Crystals that contain phosphorus: volume per atom, band gap and effective electron mass

Below are the volume per atom, band gap and effective electron mass of 6 crystals that contain phosphorus. They come from PBE calculations in the unnamed plane-wave code. The mean atomic mass follows directly from the composition. It is not computed.

| crystal | volume per atom (Å³) | mean atomic mass (u) | band gap (eV) | electron mass (mₑ) |
|---|---|---|---|---|
| AlGa2In2As2P3 (Cm) | 24.04 | 63.88 | 0.66 | 0.059 |
| AlInAsP (R3m) | 24.91 | 61.92 | 1.04 | 0.080 |
| Lu2TaPO8 (Cm) | 11.61 | 57.49 | 2.92 | 1.305 |
| Ga3InP4 (R3m) | 22.23 | 55.99 | 0.88 | 0.085 |
| GaAlP2 (Cm) | 20.88 | 39.66 | 1.59 | 0.224 |
| MgZnSi2P3N (P1) | 17.48 | 31.60 | 1.43 | 0.294 |

Effective electron mass and band gap mostly rise together. A larger effective electron mass usually comes with a larger band gap. An exception is Ga3InP4. Its effective electron mass of 0.085 mₑ is larger than the 0.080 mₑ of AlInAsP. Its band gap of 0.88 eV is smaller than the 1.04 eV of AlInAsP. On average, the band gap is 0.86 eV for the 3 crystals that contain indium. For the rest, it is 1.98 eV. These calculations do not show whether all of these crystals can be made. Some exist only on paper.